The table lists the lattice parameter a, Fermi velocity and elastic constant C44 of 13 crystals with the Heusler structure. All values were calculated with LDA in GPAW.

| crystal | a (Å) | mean Fermi velocity (×10⁵ m/s) | C44 (GPa) |
|---|---|---|---|
| HfInAg2 | 6.596 | 7.167 | 73 |
| Cd2AgAu | 6.537 | 14.839 | 61 |
| ScPd2Sn | 6.429 | 4.882 | 70 |
| Zn2AgAu | 6.171 | 14.475 | 67 |
| Al2AuPd | 6.161 | 12.515 | 67 |
| ZrZnCu2 | 6.053 | 5.656 | 68 |
| HfZnCu2 | 6.018 | 6.217 | 77 |
| MgNi2Sn | 6.013 | 6.837 | 94 |
| Li2AuPd | 5.910 | 10.808 | 58 |
| MgZnCu2 | 5.896 | 12.432 | 85 |
| MnCrAl2 | 5.846 | 3.271 | 127 |
| TiZnCu2 | 5.832 | 4.531 | 115 |
| VGaNi2 | 5.673 | 2.324 | 122 |

In most cases, a higher elastic constant C44 comes with a lower Fermi velocity. An exception is MgZnCu2. Its elastic constant C44 of 85 GPa is higher than the 68 GPa of ZrZnCu2. Its Fermi velocity of 12.432 ×10⁵ m/s is higher than the 5.656 ×10⁵ m/s of ZrZnCu2. This is not the only exception. For MgNi2Sn and ScPd2Sn, the elastic constant C44 is 94 GPa and 70 GPa, so MgNi2Sn has the higher elastic constant C44. The Fermi velocity is 6.837 ×10⁵ m/s for MgNi2Sn and 4.882 ×10⁵ m/s for ScPd2Sn, so the Fermi velocity of MgNi2Sn is higher. The series TiZnCu2 115 GPa, ZrZnCu2 68 GPa, HfZnCu2 77 GPa changes one element down a group. Its elastic constant C44 follows no single direction.